**Crystals of space group P3m1: density and volume per atom**

For 9 crystals of space group P3m1, the table gives the density and volume per atom that MACE yields at the MACE-MPA-0 level. The mean atomic mass does not come from the calculations but follows from the formula.

| crystal | mean atomic mass (u) | density (g/cm³) | volume per atom (Å³) |
|---|---|---|---|
| MgCu2O3 | 33.2 | 4.656 | 11.9 |
| Ti3Al3C4 | 27.3 | 3.628 | 12.5 |
| TiNb2WC4 | 58.2 | 7.595 | 12.7 |
| Zn5GeO6 | 41.3 | 5.221 | 13.1 |
| CaCdSnH2 | 54.6 | 5.029 | 18.0 |
| Zr2SiGeO8 | 34.3 | 2.312 | 24.6 |
| BeCdHgTe3 | 117.5 | 6.089 | 32.0 |
| AgInTe2 | 119.5 | 5.637 | 35.2 |
| Sr3SiS | 64.6 | 2.994 | 35.8 |

The table places Sr3SiS at the top in volume per atom, with 35.8 Å³, and MgCu2O3 at the bottom, with 11.9 Å³. Crystals with a larger volume per atom mostly have a higher mean atomic mass as well. One exception involves Zr2SiGeO8 and TiNb2WC4. The volume per atom of Zr2SiGeO8 is larger (24.6 Å³ against 12.7 Å³), but its mean atomic mass is lower (34.3 u against 58.2 u). The volume per atom barely separates AgInTe2 (35.2 Å³) from Sr3SiS (35.8 Å³), yet their mean atomic mass differs clearly, at 119.5 u and 64.6 u.